The table lists electron affinity, ionisation energy and minimum direct gap for 8 films with (11-20) faces, calculated with PBE in VASP 6.6.1. The crystal structures had been relaxed with r2SCAN before these calculations.

```
crystal            crystal structure             film  electron affinity (eV)  ionisation energy (eV)  minimum direct gap (eV)
AlGaIn3Sb5(11-20)                R3m            6.8 Å                    4.45                    4.68                     0.50
CdZnS2(11-20)                    R3m            9.9 Å                    4.04                    5.95                     1.90
MgCdSeS(11-20)                  P3m1            8.3 Å                    3.89                    6.23                     2.34
GeSnTeSe(11-20)                  R3m            4.2 Å                    3.81                    4.72                     1.36
CdSe(11-20)                 wurtzite            4.3 Å                    3.74                    5.90                     2.17
CaCd2P2(11-20)                 P-3m1            8.5 Å                    3.57                    4.31                     0.74
Al2PN(11-20)                    P3m1            3.5 Å                    2.99                    5.71                     2.77
Si3Ge2Sn(11-20)                 P3m1  4.0 Å, H-capped                    2.93                    4.98                     2.05
```

Al2PN(11-20) has the largest minimum direct gap (2.77 eV), AlGaIn3Sb5(11-20) the smallest minimum direct gap (0.50 eV). Where the minimum direct gap is larger, the ionisation energy is mostly higher as well. The trend does not hold for Al2PN(11-20) and CdZnS2(11-20). Al2PN(11-20) has the larger minimum direct gap, 2.77 eV against 1.90 eV, but its ionisation energy is lower, 5.71 eV against 5.95 eV.